# Band gaps for a set of crystals that contain nitrogen

Calculated band gaps are given for 17 crystals that contain nitrogen. The calculations used PBE0@PBE and were run in GPAW. Geometry relaxation had been carried out with PBE and was not repeated here. The mean atomic mass is not a calculated quantity. It follows directly from the chemical formula.

\begin{tabular}{lrrr}
\hline
crystal & structure & mean atomic mass (u) & band gap (eV) \\
\hline
Sn3N4 & I-43d & 58.9 & 1.1 \\
AlIn5N6 & P31m & 57.1 & 1.7 \\
AlGa2P2N & Imm2 & 40.4 & 1.7 \\
GeSn2N4 & Pm & 52.3 & 1.9 \\
AlGa3In4N8 & P-4 & 50.5 & 2.0 \\
Li2AlAgN2 & Pmn2\_1 & 29.5 & 2.1 \\
AlInB2N4 & P3m1 & 27.4 & 2.5 \\
Y2ZrS2N2 & P-6m2 & 51.6 & 2.6 \\
Lu2ZrS2N2 & P-6m2 & 76.2 & 2.7 \\
GaN & zinc blende & 41.9 & 3.4 \\
LuAlGaN3 & Imm2 & 52.3 & 3.4 \\
Si5PbN8 & Pm & 32.8 & 3.5 \\
Al2GaInN4 & Ama2 & 36.8 & 3.6 \\
Si5GeN8 & R-3m & 23.2 & 4.3 \\
AlBN2 & P-6m2 & 16.5 & 4.8 \\
SiGeN2O & Cm & 28.9 & 5.6 \\
Si5GeN8 & I-4 & 23.2 & 5.8 \\
\hline
\end{tabular}

In general, the band gap is smaller where the mean atomic mass is higher. The relation is a tendency, not a rule. The tendency does not hold for Lu2ZrS2N2 compared with AlGa2P2N. With a higher mean atomic mass (76.2 u, against 40.4 u for AlGa2P2N), Lu2ZrS2N2 has a larger band gap, 2.7 eV against 1.7 eV. Splitting the table by whether the crystals contain silicon gives mean band gaps of 4.8 eV for those 4 crystals and 2.6 eV for the others.

Whether each of these crystals can be synthesised is not shown by calculations of this kind, and some are known only on paper.